Calculated minimum direct gaps of crystals that contain nitrogen

Below are 7 crystals that contain nitrogen. Their minimum direct gaps come from PBE0@PBE calculations run in GPAW. These values rest on structures relaxed earlier with PBEsol. The mean atomic mass needs no calculation of the crystal. It is fixed by the chemical formula.

| crystal | minimum direct gap (eV) | mean atomic mass (u) |
|---|---|---|
| Hf3Sn3N8 (R3) | 2.985 | 71.7 |
| Y2GaN3 (I4/mmm) | 2.601 | 48.3 |
| Ga5InN6 (Cm) | 3.103 | 45.6 |
| AlIn2BN4 (Pm) | 2.568 | 40.4 |
| MgZrAl4N6 (Cm) | 5.629 | 25.6 |
| SrSi6N8 (Imm2) | 5.570 | 24.5 |
| AlB2N3 (Cmc2_1) | 6.549 | 15.1 |

No crystal here has a minimum direct gap above that of AlB2N3, which is 6.549 eV, and none has one below that of AlIn2BN4, which is 2.568 eV. Crystals with a higher mean atomic mass mostly have a smaller minimum direct gap, though not in every case. Compare Hf3Sn3N8 and AlIn2BN4: the mean atomic mass is 71.7 u for Hf3Sn3N8 and 40.4 u for AlIn2BN4, while the minimum direct gap is 2.985 eV and 2.568 eV. So here the higher mean atomic mass goes with the larger minimum direct gap.